**Table of maximum atomic spin moment and outward shift of the neighbours for iron vacancies**

The data set covers 7 iron vacancies. Their maximum atomic spin moment and outward shift of the neighbours are computed values, from PBE calculations run in the unnamed code.

```
crystal  crystal structure                                                defect  max. spin moment of an atom (μB)  mean outward shift of neighbours (Å)
MnFePd6              Fm-3m                          Fe vacancy, cell of 31 atoms                              3.95                                  0.01
FePt3               P4/mmm                          Fe vacancy, cell of 31 atoms                              3.37                                 -0.01
FeHgPt2             P4/mmm                          Fe vacancy, cell of 31 atoms                              3.13                                 -0.04
FePd                  R-3m                          Fe vacancy, cell of 31 atoms                              3.02                                  0.00
FePt                  R-3m                          Fe vacancy, cell of 31 atoms                              2.98                                 -0.01
FeNi4                 I4/m                          Fe vacancy, cell of 29 atoms                              2.83                                 -0.02
AlFe3                Fm-3m  Fe vacancy (next to 4 Al and 4 Fe), cell of 31 atoms                              2.43                                 -0.09
```

The values of outward shift of the neighbours span from -0.09 Å (the Fe vacancy in AlFe3) up to 0.01 Å (the Fe vacancy in MnFePd6). In most cases, the entries with a larger maximum atomic spin moment are also those with a larger outward shift of the neighbours. One counter-example is the Fe vacancy in FeHgPt2, whose maximum atomic spin moment of 3.13 μB is larger than the 2.98 μB of the Fe vacancy in FePt. Even so, its outward shift of the neighbours is smaller, at -0.04 Å compared with -0.01 Å.